The table lists the substitution energy and distance to the site's neighbours of 9 silver-doped crystals, which we calculate with PBEsol in VASP 6.6.1.

\begin{tabular}{lrrrr}
\hline
crystal & crystal structure & defect & substitution energy (eV) & mean distance to neighbours (Å) \\
\hline
YIr2 & cubic Laves & Ag-doped, cell of 24 atoms & 1.049 & 2.699 \\
FeNi6Pt & Fm-3m & Ag-doped, cell of 32 atoms & 1.338 & 2.531 \\
TiFe & CsCl type & Ag-doped, cell of 32 atoms & 2.278 & 2.622 \\
HfSiO4 & Cmmm & Ag-doped, cell of 24 atoms & 8.289 & 2.125 \\
Cu3Pt & Cu3Au type & Ag-doped, cell of 32 atoms & 0.536 & 2.654 \\
PtIrSi2 & P2\_1/m & Ag-doped, cell of 32 atoms & 2.322 & 2.668 \\
Mg2Si & antifluorite & Ag-doped, cell of 48 atoms & 0.546 & 2.747 \\
Mg2Al5 & I4/mmm & Ag-doped, cell of 35 atoms & -0.167 & 2.917 \\
Rh & fcc & Ag-doped, cell of 27 atoms & 1.210 & 2.713 \\
\hline
\end{tabular}

Ag-doped Mg2Al5 has the largest distance to the site's neighbours in the table (2.917 Å), and Ag-doped HfSiO4 has the smallest distance to the site's neighbours (2.125 Å). In most cases, the crystal with the larger distance to the site's neighbours has the lower substitution energy. The tendency does not hold for Ag-doped Rh and Ag-doped Cu3Pt. With a distance to the site's neighbours of 2.713 Å, Ag-doped Rh exceeds Ag-doped Cu3Pt (2.654 Å) in this respect, but its substitution energy of 1.210 eV is higher than that of Ag-doped Cu3Pt, which is 0.536 eV. The comparison of Ag-doped PtIrSi2 with Ag-doped FeNi6Pt yields another exception. Here Ag-doped PtIrSi2 shows the larger distance to the site's neighbours, 2.668 Å against 2.531 Å, and nonetheless its substitution energy is higher, 2.322 eV against 1.338 eV.

All defects are neutral, and their energies refer to atoms exchanged with the pure elements.